## Distance to the site's neighbours and maximum gap near the Fermi level of selenium-doped crystals

What follows is a table of 10 selenium-doped crystals together with their distance to the site's neighbours and maximum gap near the Fermi level, each value calculated with r2SCAN in VASP 6.6.1.

```json
[
  {"crystal": "Y2Ti2O7", "crystal structure": "Fd-3m", "defect": "Se-doped, cell of 44 atoms", "mean distance to neighbours (Å)": 2.5948, "max. gap near the Fermi level (eV)": 3.03},
  {"crystal": "SrSiO3", "crystal structure": "P-1", "defect": "Se-doped, cell of 30 atoms", "mean distance to neighbours (Å)": 2.1498, "max. gap near the Fermi level (eV)": 4.66},
  {"crystal": "Ga2AsP", "crystal structure": "P3m1", "defect": "Se-doped, cell of 32 atoms", "mean distance to neighbours (Å)": 2.5520, "max. gap near the Fermi level (eV)": 0.82},
  {"crystal": "AlCuO2", "crystal structure": "P6_3/mmc", "defect": "Se-doped, cell of 32 atoms", "mean distance to neighbours (Å)": 2.4035, "max. gap near the Fermi level (eV)": 1.49},
  {"crystal": "SrF2", "crystal structure": "fluorite", "defect": "Se-doped, cell of 24 atoms", "mean distance to neighbours (Å)": 2.7785, "max. gap near the Fermi level (eV)": 4.77},
  {"crystal": "AlP", "crystal structure": "zinc blende", "defect": "Se-doped, cell of 54 atoms", "mean distance to neighbours (Å)": 2.5187, "max. gap near the Fermi level (eV)": 1.93},
  {"crystal": "Al2AsP", "crystal structure": "P3m1", "defect": "Se-doped, cell of 48 atoms", "mean distance to neighbours (Å)": 2.5396, "max. gap near the Fermi level (eV)": 1.33},
  {"crystal": "InN", "crystal structure": "wurtzite", "defect": "Se-doped, cell of 48 atoms", "mean distance to neighbours (Å)": 2.1016, "max. gap near the Fermi level (eV)": 0.36},
  {"crystal": "BaAgAs", "crystal structure": "P6_3/mmc", "defect": "Se-doped, cell of 24 atoms", "mean distance to neighbours (Å)": 2.8259, "max. gap near the Fermi level (eV)": 0.26},
  {"crystal": "CaCl2", "crystal structure": "Pnnm", "defect": "Se-doped, cell of 24 atoms", "mean distance to neighbours (Å)": 2.9028, "max. gap near the Fermi level (eV)": 3.49}
]
```

The values for distance to the site's neighbours and maximum gap near the Fermi level appear unrelated in this table.